With VASP, the density of states near the Fermi level and Fermi velocity were computed at the PBEsol level for 11 crystals that contain sulfur, which are collected in the following table. These calculations were performed on structures that had already been relaxed at the LDA level. No calculation is required for the mean atomic mass, which is fixed by the formula.

```json
[
  {"crystal": "LiFeSeS (P3m1)", "DOS within 0.2 eV of the Fermi level (states/eV per atom)": 0.561, "mean Fermi velocity (×10⁵ m/s)": 4.1, "mean atomic mass (u)": 43.5},
  {"crystal": "In2GeS (R3m)", "DOS within 0.2 eV of the Fermi level (states/eV per atom)": 0.206, "mean Fermi velocity (×10⁵ m/s)": 3.9, "mean atomic mass (u)": 83.6},
  {"crystal": "In2SiS (R3m)", "DOS within 0.2 eV of the Fermi level (states/eV per atom)": 0.184, "mean Fermi velocity (×10⁵ m/s)": 3.8, "mean atomic mass (u)": 72.4},
  {"crystal": "Ru2SbS (Pmm2)", "DOS within 0.2 eV of the Fermi level (states/eV per atom)": 0.537, "mean Fermi velocity (×10⁵ m/s)": 3.6, "mean atomic mass (u)": 89.0},
  {"crystal": "Ru2AsS (Pmm2)", "DOS within 0.2 eV of the Fermi level (states/eV per atom)": 0.512, "mean Fermi velocity (×10⁵ m/s)": 3.6, "mean atomic mass (u)": 77.3},
  {"crystal": "Ru2SN (Pmm2)", "DOS within 0.2 eV of the Fermi level (states/eV per atom)": 0.566, "mean Fermi velocity (×10⁵ m/s)": 3.5, "mean atomic mass (u)": 62.1},
  {"crystal": "Ru2PS (Pmm2)", "DOS within 0.2 eV of the Fermi level (states/eV per atom)": 0.575, "mean Fermi velocity (×10⁵ m/s)": 3.3, "mean atomic mass (u)": 66.3},
  {"crystal": "TiS (NiAs type)", "DOS within 0.2 eV of the Fermi level (states/eV per atom)": 0.556, "mean Fermi velocity (×10⁵ m/s)": 2.8, "mean atomic mass (u)": 40.0},
  {"crystal": "CsTiSeS (Pmm2)", "DOS within 0.2 eV of the Fermi level (states/eV per atom)": 0.687, "mean Fermi velocity (×10⁵ m/s)": 1.4, "mean atomic mass (u)": 73.0},
  {"crystal": "RbTiSeS (Pmm2)", "DOS within 0.2 eV of the Fermi level (states/eV per atom)": 0.644, "mean Fermi velocity (×10⁵ m/s)": 1.3, "mean atomic mass (u)": 61.1},
  {"crystal": "KTiSeS (Pmm2)", "DOS within 0.2 eV of the Fermi level (states/eV per atom)": 0.635, "mean Fermi velocity (×10⁵ m/s)": 1.3, "mean atomic mass (u)": 49.5}
]
```

Crystals with a higher density of states near the Fermi level tend to have a lower Fermi velocity. An exception to this tendency is LiFeSeS: its density of states near the Fermi level is higher than that of Ru2AsS (0.561 states/eV per atom against 0.512 states/eV per atom), yet its Fermi velocity is higher (4.1 ×10⁵ m/s against 3.6 ×10⁵ m/s).